## The densities of states near the Fermi level of crystals that contain vanadium

Using SIESTA 5.4.2 with PBE, the densities of states near the Fermi level were calculated for 12 crystals that contain vanadium, and the table below gives the values. Prior to the calculations reported here, each structure was relaxed with PBEsol. The mean atomic mass follows from the chemical formula alone and is not a result of the calculations.

| crystal | structure | DOS within 0.2 eV of the Fermi level (states/eV per atom) | mean atomic mass (u) |
|---|---|---|---|
| Ta3V3GaGe | R3 | 1.49 | 105 |
| V3Si | Pm-3n | 1.47 | 45 |
| TaVRu2 | P4/mmm | 0.94 | 109 |
| TaVH | Cm | 0.62 | 78 |
| LaVO3 | Imma | 0.55 | 48 |
| TiVSi4 | Amm2 | 0.50 | 35 |
| VRuSi4 | P4/mmm | 0.49 | 44 |
| Ti2TaVC4 | C2/m | 0.36 | 47 |
| YVB4 | Pmmm | 0.24 | 31 |
| VReSi4 | C2/m | 0.15 | 58 |
| NbVN2 | Imm2 | 0.14 | 43 |
| VCrB7C | Pm | 0.12 | 19 |

- With 1.49 states/eV per atom, Ta3V3GaGe shows the highest density of states near the Fermi level of the set, whereas VCrB7C, at 0.12 states/eV per atom, shows the lowest density of states near the Fermi level.
- In most cases, a crystal with a higher density of states near the Fermi level also has a higher mean atomic mass.
- An exception to the tendency is found in TiVSi4 and VReSi4, where the density of states near the Fermi level is higher for TiVSi4 (0.50 states/eV per atom versus 0.15 states/eV per atom) while the mean atomic mass of TiVSi4 is lower (35 u versus 58 u).